This file holds mean nearest-neighbour distance, shear modulus and density for 8 crystals of two elements. The values come from rVV10 calculations run in VASP. Note on mean atomic mass: it is derived from the formula alone.

| crystal | mean atomic mass (u) | mean nearest-neighbour distance (Å) | shear modulus (GPa) | density (g/cm³) |
|---|---|---|---|---|
| SnTe (Pnma) | 123.2 | 3.019 | 10.9 | 5.97 |
| As2Te3 (R-3m) | 106.5 | 2.932 | 23.4 | 5.94 |
| GeSe (Pnma) | 75.8 | 2.626 | 15.7 | 5.04 |
| VCl2 (C2/m) | 40.6 | 2.484 | 14.8 | 3.22 |
| NiSi2 (fluorite) | 38.3 | 2.373 | 43.0 | 4.64 |
| HfO2 (I4_1/amd) | 70.2 | 2.074 | 48.2 | 8.13 |
| GaN (zinc blende) | 41.9 | 1.983 | 99.5 | 5.79 |
| BP (P6_3/mmc) | 20.9 | 1.857 | 45.9 | 2.10 |

The table shows a trend. Where the shear modulus is higher, the mean nearest-neighbour distance is mostly smaller. Compare As2Te3 and VCl2. As2Te3 has the higher shear modulus, 23.4 GPa against 14.8 GPa. But its mean nearest-neighbour distance is larger, 2.932 Å against 2.484 Å. The highest shear modulus belongs to GaN (99.5 GPa). The lowest shear modulus belongs to SnTe (10.9 GPa).